Computed surface energy and band gap of films that contain aluminium

Each row holds one of 10 films that contain aluminium. The columns give surface energy and band gap. The values come from calculations with LDA in CP2K.

| crystal | crystal structure | film | surface energy (J/m²) | band gap (eV) |
|---|---|---|---|---|
| Al2S3(0001) | R-3c | 10.9 Å | 0.4 | 1.225 |
| AlGa2In2As5(010) | Cm | 4.1 Å | 0.6 | 1.564 |
| Al3AsP2(100) | Pmn2_1 | 3.9 Å | 0.9 | 2.144 |
| Al5SbAs2P2(010) | Imm2 | 6.0 Å | 1.0 | 0.000 |
| Al4Cu(110) | I4/mmm | 8.0 Å | 1.2 | 0.000 |
| AlGa2N3(010) | Immm | 4.2 Å | 1.3 | 1.371 |
| YAl(110) | CsCl type | 15.1 Å | 1.4 | 0.000 |
| Al2GaNi2(11-20) | P3m1 | 6.0 Å | 1.9 | 0.000 |
| AlNi(110) | CsCl type | 10.1 Å | 2.0 | 0.000 |
| ZrAl3(100) | I4/mmm | 7.9 Å | 2.0 | 0.000 |

Averaged over the 3 crystals that contain arsenic, the surface energy is 0.8 J/m². Averaged over the others, it is 1.5 J/m². The band gap and the surface energy tend to move in opposite directions in this table. The tendency fails for Al3AsP2(100) and Al2S3(0001). The band gap is 2.144 eV for Al3AsP2(100) and 1.225 eV for Al2S3(0001). The surface energy is 0.9 J/m² for Al3AsP2(100) and 0.4 J/m² for Al2S3(0001), so that of Al3AsP2(100) is higher.